The following table holds 12 crystals that contain indium. For each of them the volume per atom and density of states near the Fermi level were calculated with WC, and the program used was GPAW.

```json
[
  {"crystal": "MgIn (CsCl type)", "volume per atom (Å³)": 22.63, "DOS within 0.2 eV of the Fermi level (states/eV per atom)": 0.406},
  {"crystal": "InCuAgPt (Pmmm)", "volume per atom (Å³)": 15.84, "DOS within 0.2 eV of the Fermi level (states/eV per atom)": 0.386},
  {"crystal": "ZnIn (CsCl type)", "volume per atom (Å³)": 20.27, "DOS within 0.2 eV of the Fermi level (states/eV per atom)": 0.404},
  {"crystal": "Lu3InN (Pm-3m)", "volume per atom (Å³)": 19.76, "DOS within 0.2 eV of the Fermi level (states/eV per atom)": 0.365},
  {"crystal": "InBi (zinc blende)", "volume per atom (Å³)": 37.63, "DOS within 0.2 eV of the Fermi level (states/eV per atom)": 0.093},
  {"crystal": "GaInSbP (P3m1)", "volume per atom (Å³)": 27.00, "DOS within 0.2 eV of the Fermi level (states/eV per atom)": 0.156},
  {"crystal": "InAu2Pd (P3m1)", "volume per atom (Å³)": 17.76, "DOS within 0.2 eV of the Fermi level (states/eV per atom)": 0.362},
  {"crystal": "GaIn2Sb3 (P3m1)", "volume per atom (Å³)": 32.36, "DOS within 0.2 eV of the Fermi level (states/eV per atom)": 0.039},
  {"crystal": "In2O (Pn-3m)", "volume per atom (Å³)": 21.05, "DOS within 0.2 eV of the Fermi level (states/eV per atom)": 0.511},
  {"crystal": "LiInS (P4/mmm)", "volume per atom (Å³)": 21.39, "DOS within 0.2 eV of the Fermi level (states/eV per atom)": 0.305},
  {"crystal": "MnInNi2 (Heusler)", "volume per atom (Å³)": 13.27, "DOS within 0.2 eV of the Fermi level (states/eV per atom)": 0.666},
  {"crystal": "GaInSbAs (P3m1)", "volume per atom (Å³)": 28.48, "DOS within 0.2 eV of the Fermi level (states/eV per atom)": 0.111}
]
```

Of all the crystals in the table, MnInNi2 has the highest density of states near the Fermi level, 0.666 states/eV per atom, and GaIn2Sb3 the lowest, 0.039 states/eV per atom. If we compare two crystals, the one with the larger volume per atom will in most cases have the lower density of states near the Fermi level. MgIn and InAu2Pd go against the tendency. Although the volume per atom of MgIn is larger (22.63 Å³ versus 17.76 Å³), its density of states near the Fermi level is higher than that of InAu2Pd (0.406 states/eV per atom versus 0.362 states/eV per atom). Likewise, In2O has a larger volume per atom than InCuAgPt (21.05 Å³ and 15.84 Å³), while its density of states near the Fermi level is higher: 0.511 states/eV per atom for In2O and 0.386 states/eV per atom for InCuAgPt. If we take the 3 crystals that contain gallium, their density of states near the Fermi level averages 0.102 states/eV per atom. For the rest of the table the average is 0.389 states/eV per atom.